# Table of densities of states near the Fermi level for crystals with the Heusler structure

In this round I calculated densities of states near the Fermi level for 10 crystals with the Heusler structure using FLEUR MaX-R8.1 with PW91, and I list the values here. The crystal structures used here had already been relaxed with PBE before I ran these calculations. The mean atomic mass in the table is not a calculated result. It follows directly from the formula of each crystal.

| crystal | mean atomic mass (u) | DOS within 0.2 eV of the Fermi level (states/eV per atom) |
|---|---|---|
| NbAlRu2 | 80.5 | 0.07 |
| Zn2AuPd | 108.5 | 0.32 |
| Al2RhIr | 87.3 | 0.33 |
| LuInCu2 | 104.2 | 0.35 |
| YInCu2 | 82.7 | 0.36 |
| ScInCu2 | 71.7 | 0.38 |
| Al2CoIr | 76.3 | 0.42 |
| LuInAu2 | 170.9 | 0.42 |
| MnInNi2 | 71.8 | 0.69 |
| TmYAg2 | 118.4 | 3.51 |

I see no clear relation between density of states near the Fermi level and mean atomic mass in this table. I find the highest density of states near the Fermi level for TmYAg2, at 3.51 states/eV per atom, and the lowest density of states near the Fermi level for NbAlRu2, at 0.07 states/eV per atom.